The table below lists the band gap, maximum zone-centre phonon frequency without LO shift and minimum optical phonon frequency of 8 crystals that contain aluminium, as calculated with WC in GPAW.

```
crystal          structure  band gap (eV)  max. phonon at Γ, no LO shift (cm⁻¹)  min. optical phonon at Γ (cm⁻¹)
LaAl6                Pm-3m           0.00                                 582.5                           −95.22
AlInSbAs              Pmm2           0.21                                 324.6                            54.51
AlP               wurtzite           1.83                                 433.2                            99.18
AlInAsP               Pmm2           1.01                                 400.6                            76.56
Al3Sn                Pm-3n           0.00                                 330.5                           −43.48
Al3AsP2               P3m1           1.22                                 434.4                            74.91
LaAlO3    cubic perovskite           3.44                                 679.5                           150.31
AlIn3As4             P-43m           0.18                                 327.7                            47.28
```

In general, the minimum optical phonon frequency is higher where the band gap is larger. A counterexample is Al3AsP2, whose band gap (1.22 eV) is larger than that of AlInAsP (1.01 eV) but whose minimum optical phonon frequency (74.91 cm⁻¹) is lower than the value for AlInAsP (76.56 cm⁻¹). Negative frequencies in the table below stand for imaginary phonon modes. A structure with such modes is not stable in the form in which it was computed.